Calculations with B1WC in VASP gave the volumes per atom of the 11 crystals that contain tellurium in this table. The mean atomic mass follows directly from the formula and is not a calculated value.

| crystal | volume per atom (Å³) | mean atomic mass (u) |
|---|---|---|
| Mg3ZnTeSe2S (Amm2) | 25.557 | 56.99 |
| Sn4TeSeS6 (R3m) | 24.483 | 72.81 |
| Sn2TeS3 (R-3m) | 25.269 | 76.87 |
| AlCuTe2 (Pmn2_1) | 26.874 | 86.43 |
| ZnCd3TeSe2S (Amm2) | 26.970 | 90.03 |
| GeTe (R3m) | 26.107 | 100.11 |
| MnCdTe2 (P-4m2) | 32.542 | 105.64 |
| GeSnTe2 (Pm) | 29.021 | 111.63 |
| MgHgTe2 (P3m1) | 33.582 | 120.02 |
| ZnHg3TeSe2S (Amm2) | 27.385 | 123.09 |
| HgTe (zinc blende) | 34.113 | 164.09 |

HgTe has the largest volume per atom in the table, 34.113 Å³. Sn4TeSeS6 has the smallest volume per atom, 24.483 Å³. As a tendency, the mean atomic mass is higher where the volume per atom is larger. An exception: MnCdTe2 has a larger volume per atom than ZnHg3TeSe2S (32.542 Å³ against 27.385 Å³), and still its mean atomic mass of 105.64 u is lower than that of ZnHg3TeSe2S, 123.09 u. The mean volume per atom is 31.693 Å³ among the 3 crystals that contain mercury and 27.103 Å³ among the rest.